# Table of net spin moment per atom and band gap for crystals that contain sulfur

I ran r2SCAN+rVV10 calculations in the unnamed plane-wave code for 12 crystals that contain sulfur, and the table collects the resulting net spin moment per atom and band gap. The atomic positions and cell shapes were taken from a prior PBE relaxation. Unlike the other columns, the mean atomic mass does not depend on the calculations. It is given by the formula.

```
crystal     structure  mean atomic mass (u)  net moment per atom (μB)  band gap (eV)
BaVS3        P6_3/mmc                    57                       0.2          0.000
VPbS3        P6_3/mmc                    71                       0.1          0.000
NiBiSO2          P4mm                    66                       0.3          0.000
VMnB2S6           R-3                    32                       0.6          0.000
SrVS3        P6_3/mmc                    47                       0.2          0.000
MnBiSO2          P4mm                    66                       0.8          0.000
ZnCr2S4        spinel                    43                       0.9          0.932
Zn2Cr3AlS8       R-3m                    41                       0.6          1.226
ZnCrAlS4         Imma                    39                       0.4          1.525
Zn2CrAl3S8       R-3m                    37                       0.2          1.797
MnZnS2             Cm                    46                       0.0          2.099
LaGd3S6          P3m1                    80                       2.1          2.111
```

The net spin moment per atom is largest for LaGd3S6, with 2.1 μB, and smallest for MnZnS2, with 0.0 μB. Comparing the band gap with the net spin moment per atom across the table, no obvious trend shows up. MnZnS2 and LaGd3S6 have nearly the same band gap (2.099 eV and 2.111 eV), but their net spin moments per atom differ clearly, at 0.0 μB and 2.1 μB.